Below are electron affinity and band gap for 9 films that contain aluminium. All numbers come from LDA calculations run in SIESTA. Geometries come from an earlier relaxation with r2SCAN.

| crystal | crystal structure | film | electron affinity (eV) | band gap (eV) |
|---|---|---|---|---|
| GaAlAs2(11-20) | R3m | 6.0 Å | 5.0 | 0.3 |
| AlGa2SbAs2(11-20) | P3m1 | 6.2 Å | 4.9 | 0.3 |
| Al4GeO8(001) | C2/m | 22.7 Å | 4.9 | 2.0 |
| Al2GaInN4(100) | I-4 | 9.0 Å | 4.5 | 0.6 |
| AlGaPN(11-20) | P3m1 | 5.2 Å | 4.4 | 1.1 |
| Al5SbAs3P(11-20) | R3m | 8.1 Å | 4.2 | 1.0 |
| Al2O3(11-20) | R3m | 7.5 Å | 3.8 | 3.2 |
| YAlO3(11-20) | R-3c | 5.3 Å | 2.5 | 4.1 |
| ScAlN2(010) | Pna2_1 | 10.3 Å | 2.0 | 2.7 |

Sorting by electron affinity puts the crystals roughly, but not strictly, in order of falling band gap. Compare Al4GeO8(001) with Al5SbAs3P(11-20). The electron affinity of Al4GeO8(001) is 4.9 eV, that of Al5SbAs3P(11-20) 4.2 eV, and yet the band gap of Al4GeO8(001) (2.0 eV) is larger than that of Al5SbAs3P(11-20) (1.0 eV).